In the table that follows, 8 boron interstitials in crystals that contain carbon are listed together with their defect formation energy and maximum shift of a host atom. These values were not measured but calculated, with MACE-MPA-0 in MACE 0.3.16.

```
crystal  crystal structure                            defect  defect formation energy (eV)  max. shift of a host atom (Å)
Nb2C                  Pnma  B interstitial, cell of 25 atoms                          -0.5                           0.07
ZrTa2C3               Immm  B interstitial, cell of 31 atoms                           3.2                           0.44
Nb3CN2               P-6m2  B interstitial, cell of 25 atoms                          -0.3                           0.04
Nb2CO                P-6m2  B interstitial, cell of 37 atoms                          -0.3                           0.06
HfNbC2              P4/mmm  B interstitial, cell of 33 atoms                           2.6                           0.44
Hf5C2N3               R-3m  B interstitial, cell of 31 atoms                           3.3                           0.43
HfC              rock salt  B interstitial, cell of 33 atoms                           2.5                           0.23
Nb2CN                 R-3m  B interstitial, cell of 29 atoms                           2.8                           0.64
```

Crystals with a higher defect formation energy tended to have a larger maximum shift of a host atom as well. This did not hold for the B interstitial in Hf5C2N3 and the B interstitial in Nb2CN. The defect formation energy of the B interstitial in Hf5C2N3 was higher (3.3 eV against 2.8 eV), while its maximum shift of a host atom was smaller (0.43 Å against 0.64 Å).

Energies of the neutral defects were calculated for atoms exchanged with the pure elements.